# Crystals of space group P6_3/mmc: elastic constant C33, mean nearest-neighbour distance and Young's modulus

What follows is a table of 13 crystals of space group P6_3/mmc. For each, the elastic constant C33, mean nearest-neighbour distance and Young's modulus come from calculations with PET-OMat-S, carried out in UPET.

\begin{tabular}{lrrr}
\hline
crystal & C33 (GPa) & mean nearest-neighbour distance (Å) & Young's modulus (GPa) \\
\hline
CsNiCl3 & 48.5 & 2.6645 & 17.0 \\
BaMoS3 & 126.1 & 2.6418 & 45.3 \\
AlAuS2 & 305.8 & 2.3411 & 49.2 \\
SrRhAs & 77.7 & 2.7383 & 68.1 \\
Li2AuP & 85.6 & 2.5183 & 78.5 \\
Mg2PtSn & 149.1 & 2.7240 & 90.4 \\
NaNbSe2 & 112.3 & 2.7229 & 94.9 \\
Al2Re & 212.6 & 2.5476 & 146.7 \\
ScIn3C3 & 155.0 & 2.2925 & 155.8 \\
ZrAs & 187.6 & 2.7123 & 158.9 \\
Zr2AlN & 218.0 & 2.4518 & 205.4 \\
Hf4VN3 & 283.1 & 2.3350 & 212.9 \\
VWN2 & 812.0 & 2.1045 & 613.7 \\
\hline
\end{tabular}

- Of all the crystals in the table, VWN2 has the highest Young's modulus, at 613.7 GPa, and CsNiCl3 has the lowest, at 17.0 GPa.
- There is a general tendency in the table for a higher Young's modulus to go along with a higher elastic constant C33.
- Compare ScIn3C3 and AlAuS2: the Young's modulus is higher for ScIn3C3 (155.8 GPa, against 49.2 GPa), while the elastic constant C33 is lower (155.0 GPa, against 305.8 GPa).